# Calculated gap between filled and empty levels and defect formation energy of oxygen vacancies in crystals that contain oxygen

The table below gives the gap between filled and empty levels and defect formation energy of 11 oxygen vacancies in crystals that contain oxygen. All values were obtained from PBE calculations carried out in VASP 6.6.1.

| crystal | crystal structure | defect | gap between filled and empty levels (eV) | defect formation energy (eV) |
|---|---|---|---|---|
| ScTaO4 | C2/c | O vacancy (4-fold site), cell of 23 atoms | 1.1 | 5.580 |
| SrTiO3 | P4mm | O vacancy (4-fold site), cell of 39 atoms | 0.0 | 5.065 |
| Lu4NbAlO10 | Cc | O vacancy (site 5 of 10), cell of 31 atoms | 1.3 | 5.914 |
| TiO2 | Fd-3m | O vacancy, cell of 23 atoms | 0.6 | 6.052 |
| TiWBi2O8 | C2 | O vacancy (site 3 of 4), cell of 23 atoms | 0.9 | 4.228 |
| SiO2 | C2 | O vacancy (site 8 of 8), cell of 23 atoms | 4.6 | 5.473 |
| MgZn2O3 | Cmc2_1 | O vacancy (site 3 of 3), cell of 23 atoms | 1.5 | 4.232 |
| BaSr2Ti3O9 | P-3m1 | O vacancy (site 2 of 2), cell of 29 atoms | 0.0 | 5.037 |
| KBrO3 | R3m | O vacancy, cell of 44 atoms | 2.5 | 0.785 |
| Ca4BiPO | I4mm | O vacancy, cell of 34 atoms | 0.4 | 6.347 |
| Al2O3 | C2/m | O vacancy (site 2 of 3), cell of 59 atoms | 3.4 | 6.162 |

Separating the table into the 4 crystals that contain titanium and the others gives mean gaps between filled and empty levels of 0.4 eV and 2.1 eV respectively. No clear relationship between the gap between filled and empty levels and the defect formation energy is apparent in this table. Defect energies refer to neutral defects and to atoms exchanged with the pure elements.